Calculations with B3LYP+D3(BJ)-ATM in the unnamed code gave the minimum direct gaps of 6 crystals that contain oxygen. These values are collected in the table. The crystal structures were relaxed beforehand with PBEsol. The column of mean atomic mass is not output of the calculations. It is taken from the formula.

| crystal | structure | minimum direct gap (eV) | mean atomic mass (u) |
|---|---|---|---|
| Ba2ScNbO6 | P4/mmm | 2.292 | 51 |
| HfTiO4 | C2/m | 5.401 | 48 |
| YAlO3 | cubic perovskite | 5.481 | 33 |
| YAlO3 | I4/mcm | 5.716 | 33 |
| Zr4HfO10 | R-3m | 5.748 | 47 |
| LiNbO3 | R-3 | 5.831 | 30 |

For LiNbO3, the minimum direct gap is 5.831 eV. No other crystal here reaches that. At the other end stands Ba2ScNbO6, with 2.292 eV. In most pairs of crystals, the one with the higher mean atomic mass has the smaller minimum direct gap. Zr4HfO10 and YAlO3 (cubic perovskite) break the tendency. With 47 u, the mean atomic mass of Zr4HfO10 is higher than the 33 u of YAlO3 (cubic perovskite). Its minimum direct gap, 5.748 eV, is larger than the 5.481 eV of YAlO3 (cubic perovskite).